Calculated density of states near the Fermi level and work function for 6 films with (001) faces are tabulated here. Method: PBE, program: PySCF. These calculations use structures previously relaxed with LDA.

| crystal | crystal structure | film | DOS within 0.2 eV of the Fermi level (states/eV per atom) | work function (eV) |
|---|---|---|---|---|
| W(001) | bcc | 7.9 Å | 1.2 | 4.1 |
| Ag2Pt(001) | – | 12 Å, Pt at the surface | 0.7 | 5.8 |
| CaGe(001) | – | 8 Å, Ca at the surface | 0.5 | 3.3 |
| CuAg2(001) | – | 12 Å, Cu at the surface | 0.3 | 4.4 |
| Ag2Au(001) | – | 12 Å, Au at the surface | 0.3 | 5.0 |
| Ag(001) | – | 12 Å, Ag at the surface | 0.2 | 4.2 |

The work function spans 3.3 eV (CaGe(001)) to 5.8 eV (Ag2Pt(001)). Knowing the density of states near the Fermi level of a crystal here says little about its work function.